### Calculated elastic constant C11 and Young's modulus of crystals of two elements

Below are the elastic constant C11 and Young's modulus of 14 crystals of two elements. They were calculated with MACE-MPA-0. The program was MACE 0.3.16.

\begin{tabular}{lrr}
\hline
crystal & C11 (GPa) & Young's modulus (GPa) \\
\hline
Li3Ga (Fm-3m) & 29.6 & 36 \\
Mg3Sn (P6\_3/mmc) & 62.2 & 36 \\
Th2Pd (I4/mcm) & 114.3 & 70 \\
EuSe (rock salt) & 106.7 & 73 \\
LaSb (rock salt) & 118.9 & 78 \\
CoCu2 (I4/mmm) & 259.9 & 156 \\
VH2 (fluorite) & 301.9 & 200 \\
Ge3N4 (P31c) & 270.5 & 206 \\
PtW3 (Pm-3n) & 542.0 & 230 \\
VPd3 (Cu3Au type) & 261.8 & 237 \\
Ta3Mo5 (Im-3m) & 494.6 & 250 \\
CuIr (P3m1) & 410.8 & 251 \\
Ni4Re (I4/m) & 377.0 & 319 \\
TaN (NiAs type) & 676.5 & 433 \\
\hline
\end{tabular}

Crystals with a higher Young's modulus mostly have a higher elastic constant C11 as well. Ni4Re and PtW3 form an exception. Ni4Re has the higher Young's modulus of the two, with 319 GPa against 230 GPa. Its elastic constant C11, however, is lower, with 377.0 GPa against 542.0 GPa.